The following data cover 8 films with (11-20) faces. Their electron affinity, minimum direct gap and ionisation energy were calculated with vdW-DF-cx, using SIESTA.

| crystal | crystal structure | film | electron affinity (eV) | minimum direct gap (eV) | ionisation energy (eV) |
|---|---|---|---|---|---|
| LiCl(11-20) | wurtzite | 11.8 Å | 1.55 | 5.925 | 7.5 |
| KCaCO3F(11-20) | P-6m2 | 7.7 Å | 1.45 | 4.215 | 5.7 |
| LiAgCl2(11-20) | R3m | 6.0 Å | 3.54 | 3.104 | 6.6 |
| InGaZnO4(11-20) | R3m | 8.2 Å | 4.76 | 1.461 | 6.1 |
| Al2CuAgO4(11-20) | P-6m2 | 5.8 Å | 3.80 | 1.182 | 5.0 |
| SrCd2SbP(11-20) | P3m1 | 4.5 Å | 3.16 | 1.182 | 4.3 |
| InCuO2(11-20) | R3m | 3.5 Å | 4.49 | 0.947 | 5.1 |
| GaInTe2(11-20) | R-3m | 4.3 Å | 4.68 | 0.664 | 5.3 |

The highest ionisation energy in the table belongs to LiCl(11-20), at 7.5 eV, and the lowest to SrCd2SbP(11-20), at 4.3 eV. Where the minimum direct gap is larger, the ionisation energy is generally higher too. The tendency does not hold for SrCd2SbP(11-20) and GaInTe2(11-20). Here the crystal with the larger minimum direct gap, SrCd2SbP(11-20) (1.182 eV against 0.664 eV), has the lower ionisation energy (4.3 eV against 5.3 eV).